Calculated defect formation energy and gap between filled and empty levels of point defects in crystals that contain aluminium

For each of 8 point defects in crystals that contain aluminium, the table gives defect formation energy and gap between filled and empty levels. The values come from calculations with r2SCAN, carried out in VASP 6.6.1.

| crystal | crystal structure | defect | defect formation energy (eV) | gap between filled and empty levels (eV) |
|---|---|---|---|---|
| Sc3AlIn2N6 | P4mm | Sc vacancy (site 2 of 3), cell of 47 atoms | 8.9 | 0.0 |
| AlBN2 | R3m | Al vacancy, cell of 27 atoms | 7.6 | 1.3 |
| Al3GaO6 | Cm | O vacancy (site 2 of 6), cell of 39 atoms | 6.9 | 3.6 |
| Al3B5N8 | Cm | N vacancy (site 7 of 8), cell of 31 atoms | 6.7 | 0.0 |
| Al2GaN3 | P-3m1 | N vacancy (next to 3 Al and 3 Ga), cell of 23 atoms | 4.7 | 0.0 |
| Al5Ga2InAs2P6 | P1 | P vacancy (site 3 of 6), cell of 31 atoms | 4.4 | 0.0 |
| Al3Ga5As8 | P3m1 | As-on-Al antisite (site 3 of 3), cell of 48 atoms | 2.6 | 0.5 |
| ZnAlGaSe4 | I-4 | Ga-on-Al antisite, cell of 35 atoms | 0.8 | 2.4 |

Sorting the entries by gap between filled and empty levels does not bring the defect formation energy into any clear order.

The energies listed are for neutral defects, with the pure elements as the reservoir for exchanged atoms.